This covers 6 crystals of space group Pm. For each one the table gives density, effective electron mass and effective hole mass, calculated with PBE in CP2K 2026.2.

```
crystal        density (g/cm³)  electron mass (mₑ)  hole mass (mₑ)
AlIn3N4                   6.02               0.059             0.1
ZnAl2SnN4                 4.95               0.173             0.5
Cd3PbSe2S2                5.20               0.181             0.9
Sc2BiSbTe4Se2             5.57               0.403             0.3
LaYH2O4                   4.89               0.518             2.2
Pb2TeS                    7.20               0.590             0.2
```

If you sort by effective hole mass, the density mostly drops as you go. A larger effective hole mass tends to mean a lower density. Compare Cd3PbSe2S2 with ZnAl2SnN4. Cd3PbSe2S2 has a larger effective hole mass (0.9 mₑ against 0.5 mₑ). Its density, though, is higher: 5.20 g/cm³ against 4.95 g/cm³.